# Overview of minimum direct gaps in crystals of two elements

This table collects calculated minimum direct gaps for 10 crystals of two elements. The calculations used PBEsol+D3 and were carried out in PySCF 2.15.1. The calculations use geometries relaxed earlier with PBE. The column for mean atomic mass is derived from the formula of each crystal and involves no calculation.

```
crystal               mean atomic mass (u)  minimum direct gap (eV)
KI (CsCl type)                          83                      3.4
Li2O (antifluorite)                     10                      5.1
Li2S (antifluorite)                     15                      4.1
InS (Pnnm)                              73                      1.6
SiO2 (P4_12_12)                         20                      5.9
CdS (wurtzite)                          72                      0.9
Li2Se (antifluorite)                    31                      3.2
CdS (zinc blende)                       72                      0.9
ZnTe (zinc blende)                      96                      1.0
Li2Te (antifluorite)                    47                      2.9
```

The minimum direct gap mostly decreases as the mean atomic mass increases, with some exceptions. Compare KI and CdS (wurtzite): the mean atomic mass is 83 u for KI and 72 u for CdS (wurtzite), so KI has the higher mean atomic mass. Its minimum direct gap is nevertheless larger, at 3.4 eV against 0.9 eV. For Li2O 5.1 eV, Li2S 4.1 eV, Li2Se 3.2 eV, Li2Te 2.9 eV, where only one element changes down a group, each step gives a smaller value of minimum direct gap.